Films with (100) faces and their work function, mean nearest-neighbour distance and surface energy

We use the unnamed code with r2SCAN+D3(BJ) to calculate the work function, mean nearest-neighbour distance and surface energy of 11 films with (100) faces. The table shows the results.

```
crystal        crystal structure    film  work function (eV)  mean nearest-neighbour distance (Å)  surface energy (J/m²)
Sc4InN5(100)                C2/m  13.8 Å               3.303                               2.1257                   3.83
ZrAl3(100)                I4/mmm  10.0 Å               4.317                               2.8129                   2.08
BaCu2As2(100)             I4/mmm   6.3 Å               3.821                               2.5452                   1.07
Cu2PS4(100)                I-42m  13.3 Å               6.008                               2.1009                   0.53
Mg3RuC4(100)                Immm   5.1 Å               3.922                               1.7783                   1.62
Li2Mg(100)                  Cmcm  12.2 Å               3.445                               2.8480                   0.76
InAu3Sb2(100)             I4/mmm   7.9 Å               4.695                               2.7650                   0.92
TiSi2(100)                  Fddd   9.5 Å               3.953                               2.4621                   2.60
Li2VO2F(100)                C2/m   8.8 Å               3.001                               1.9089                   2.37
Sr2Cu3O5(100)               Cmmm   7.8 Å               4.266                               1.9937                   1.26
IrO2(100)               P4_2/mnm  11.4 Å               6.143                               1.9455                   2.65
```

At 6.143 eV, the work function of IrO2(100) is the largest work function in the table. The smallest work function belongs to Li2VO2F(100), with 3.001 eV. For this set of crystals, knowing the work function tells us little about the surface energy.